For 11 films that contain iron, Quantum ESPRESSO calculations at the PBEsol level give the density of states near the Fermi level and maximum atomic spin moment shown below.

```
crystal         crystal structure                     film  DOS within 0.2 eV of the Fermi level (states/eV per atom)  max. spin moment of an atom (μB)
Be2Fe(10-10)             P6_3/mmc                    3.6 Å                                                        0.5                               2.3
Al5Fe2Ni7(110)                  –  14 Å, Fe at the surface                                                        0.6                               3.0
Fe2B(101)                  I4/mcm                    4.8 Å                                                        0.8                               2.3
Fe2CoNi(001)                 Cmcm                    8.1 Å                                                        0.8                               2.9
Mn3FeAs2(100)                   –   7 Å, Fe at the surface                                                        0.8                               3.2
Fe3Ni2(010)                  Fmmm                    7.5 Å                                                        1.0                               2.8
FePt(110)                       –   8 Å, Fe at the surface                                                        1.1                               3.1
FeCo6(11-20)                 R-3m                    4.9 Å                                                        1.2                               2.9
FeRu(111)                       –   8 Å, Ru at the surface                                                        1.2                               1.3
Ta2Fe(110)                      –  14 Å, Fe at the surface                                                        1.2                               2.3
FeNi4(100)                      –   7 Å, Ni at the surface                                                        1.4                               2.8
```

Maximum atomic spin moment and density of states near the Fermi level are not clearly related in these data. The largest maximum atomic spin moment belongs to Mn3FeAs2(100) (3.2 μB), the smallest to FeRu(111) (1.3 μB).